The table lists the band gap, volume per atom and minimum optical phonon frequency of 15 crystals that contain sodium, calculated with PBEsol in VASP.

| crystal | structure | band gap (eV) | volume per atom (Å³) | min. optical phonon at Γ (cm⁻¹) |
|---|---|---|---|---|
| Na3Ag3As2 | R-3m | 0.161 | 22.63 | 52 |
| NaLiHfMoO6 | R3 | 2.240 | 11.45 | 119 |
| Na2InPb | F-43m | 0.000 | 26.77 | 70 |
| NaInCl4 | R-3m | 1.736 | 23.67 | −75 |
| Na3SbTe4 | Pm-3m | 0.000 | 29.57 | −49 |
| NaLiO4 | P2/m | 0.000 | 10.78 | 95 |
| NaCrO2 | R-3m | 1.172 | 10.15 | 187 |
| KNaSe | Pnma | 2.054 | 27.55 | 62 |
| NaN3 | C2/m | 3.894 | 14.44 | 122 |
| NaAlTe2 | I-42d | 2.135 | 33.01 | 33 |
| NaTlI2 | P4/mmm | 1.819 | 33.60 | 24 |
| NaAgHgO2 | I4mm | 0.000 | 15.27 | 54 |
| Cs2NaBr3 | P-3m1 | 3.984 | 38.89 | 39 |
| KNa2BiF6 | Fm-3m | 3.345 | 20.66 | −137 |
| KNaAl2Te4 | I422 | 1.422 | 29.64 | 48 |

Across the table, the band gap and the volume per atom vary without any evident connection.

Measured band gaps are usually larger than those that PBEsol gives. A negative value among the phonon frequencies signals an imaginary frequency. It follows that this form of the structure is not stable.